**The minimum direct gaps of crystals of three elements**

Using GPAW 26.7.0, the minimum direct gaps of 10 crystals of three elements were calculated with r2SCAN. The results are set out in the table below. Before these calculations, the structures were relaxed with PBE. Note the difference in kind: the mean atomic mass comes from the formula, not from the calculations.

| crystal | structure | mean atomic mass (u) | minimum direct gap (eV) |
|---|---|---|---|
| Si2GeO6 | C222 | 25 | 5.24 |
| HfSiO4 | I4_1md | 45 | 3.91 |
| Al3BiO6 | Cm | 39 | 1.91 |
| Rb5H4Cl | I4/mmm | 47 | 3.21 |
| ZnCdO2 | Pmc2_1 | 52 | 0.43 |
| Y2Hf2O7 | Fd-3m | 59 | 3.85 |
| LuGa3O6 | Cm | 48 | 2.66 |
| KTlI2 | P4/mmm | 124 | 3.33 |
| Rb2PtC2 | P-3m1 | 78 | 1.23 |
| Al5SbP4 | Imm2 | 38 | 0.85 |

Looking down the column for minimum direct gap, we find the largest value for Si2GeO6 (5.24 eV) and the smallest for ZnCdO2 (0.43 eV). Ordering the crystals by minimum direct gap does not bring any evident order to their mean atomic mass.